## Calculated density of states near the Fermi level, density and volume per atom for crystals that contain indium

The table below lists the density of states near the Fermi level, density and volume per atom of 12 crystals that contain indium, calculated with optB86b-vdW in VASP.

```
crystal          structure  DOS within 0.2 eV of the Fermi level (states/eV per atom)  density (g/cm³)  volume per atom (Å³)
CsInCl3   cubic perovskite                                                       0.18             3.75                  31.4
InSn             NiAs type                                                       0.53             6.64                  29.2
Y3Mg2In              P-3m1                                                       0.94             4.53                  26.3
InSe             rock salt                                                       0.50             6.35                  25.4
GaIn3                 Cmmm                                                       0.45             6.99                  24.6
In2Pt         antifluorite                                                       0.39            10.62                  22.1
Y3InO                Pm-3m                                                       0.57             6.18                  21.4
InAu2             P6_3/mmc                                                       0.28            14.74                  19.1
InAg2             P6_3/mmc                                                       0.25             9.64                  19.0
In2Ni3Sn             P-6m2                                                       0.52             8.45                  17.2
InNiAgPd              P3m1                                                       0.60             9.96                  16.2
InCu2             P6_3/mmc                                                       0.19             8.85                  15.1
```

The largest volume per atom belongs to CsInCl3, and the smallest to InCu2. As a rule, the volume per atom goes down as the density goes up, though not in every case. In2Pt does not fit this tendency. Its density is higher than that of In2Ni3Sn (10.62 g/cm³ against 8.45 g/cm³), yet its volume per atom is larger (22.1 Å³ against 17.2 Å³). The higher density of In2Pt comes from its heavier atoms, at 141.57 u on average against 87.40 u for In2Ni3Sn. This outweighs the larger volume per atom of In2Pt, since density is simply mean atomic mass divided by volume per atom.